## Computed lattice parameter c, volume per atom and lattice parameter b for crystals of space group P2

For this table we took 7 crystals of space group P2 and ran CHGNet 0.3.0+D3(BJ) calculations in the chgnet package to get their lattice parameter c, volume per atom and lattice parameter b. The mean atomic mass column came from the formulas, not from the calculations.

```
crystal    c (Å)  mean atomic mass (u)  volume per atom (Å³)   b (Å)
InCuW2O8    5.08                 56.17                 11.98  5.8549
LaYTaNbO8   5.45                 52.47                 13.09  5.5892
ScCuW2O8    5.05                 50.35                 11.64  5.7760
AlCuW2O8    5.00                 48.85                 10.67  5.5959
ZrHfSiO6    5.72                 43.75                 20.76  6.3973
ZrTiCl8     6.12                 42.27                 24.88  7.0870
HfTi2GeO8   5.58                 39.57                 11.92  5.4123
```

Looking down the lattice parameter c column, ZrTiCl8 came out on top with 6.12 Å, while AlCuW2O8 was at the other end with 5.00 Å. There was a rough trend: a larger lattice parameter c tended to come with a larger volume per atom. One exception was HfTi2GeO8 against InCuW2O8. HfTi2GeO8 had the larger lattice parameter c (5.58 Å against 5.08 Å), yet its volume per atom was smaller, 11.92 Å³ against 11.98 Å³. Among the 3 crystals that contain tungsten, the average lattice parameter c was 5.04 Å, against 5.72 Å among all the others.

Whether each of these crystals can be made was not something these calculations could answer, and some of them exist only on paper.